Calculated lattice parameter a, density and formation energy of crystals of space group P2/m

We calculated the lattice parameter a, density and formation energy for 12 crystals of space group P2/m and collected the results in the table below. The method was vdW-DF-C09, and the program was SIESTA 5.4.2. Note for beginners: the mean atomic mass was obtained from the chemical formula alone, not from the calculations.

| crystal | a (Å) | mean atomic mass (u) | density (g/cm³) | formation energy (eV/atom) |
|---|---|---|---|---|
| HfPtTe4 | 6.330 | 147.33 | 8.792 | -0.45 |
| TaPt2SnTe8 | 5.806 | 142.55 | 8.562 | -0.16 |
| HfPtSe4 | 5.953 | 114.91 | 8.404 | -0.79 |
| TaPt2SnSe8 | 5.660 | 110.13 | 7.991 | -0.39 |
| ZrHf2SnTe8 | 7.004 | 132.31 | 7.223 | -0.65 |
| HfPtS4 | 5.623 | 83.64 | 7.072 | -1.14 |
| ZrHf2SnSe8 | 6.566 | 99.89 | 6.639 | -1.12 |
| NbInP2I2 | 6.153 | 87.25 | 5.501 | -0.25 |
| ScInCu2O4 | 5.663 | 43.86 | 5.478 | -1.87 |
| BaZrAl4Ge4 | 6.952 | 62.70 | 4.812 | -0.30 |
| NbInP2Cl2 | 5.996 | 56.76 | 4.401 | -0.45 |
| BaZrAl4Si4 | 6.856 | 44.88 | 3.590 | -0.24 |

The highest density in the table belonged to HfPtTe4, with 8.792 g/cm³, and the lowest to BaZrAl4Si4, with 3.590 g/cm³. As a rule, a higher density went along with a higher mean atomic mass in this table. The rule was a tendency, and it had exceptions. The trend did not hold for every pair. ScInCu2O4 had the higher density (5.478 g/cm³ against 4.401 g/cm³), yet its mean atomic mass (43.86 u) was lower than that of NbInP2Cl2 (56.76 u). Each atom in NbInP2Cl2 took up 21.42 Å³, while each atom in ScInCu2O4 took up 13.29 Å³. This difference in volume was why NbInP2Cl2 was the less dense crystal, even with its heavier atoms, because density is the mean atomic mass over the volume per atom. The 5 crystals that contain platinum had a mean density of 8.164 g/cm³. For the other crystals the mean was 5.378 g/cm³. In the series HfPtS4 7.072 g/cm³, HfPtSe4 8.404 g/cm³, HfPtTe4 8.792 g/cm³, only one element changed, each time to the next one down the same group. Each step raised the density.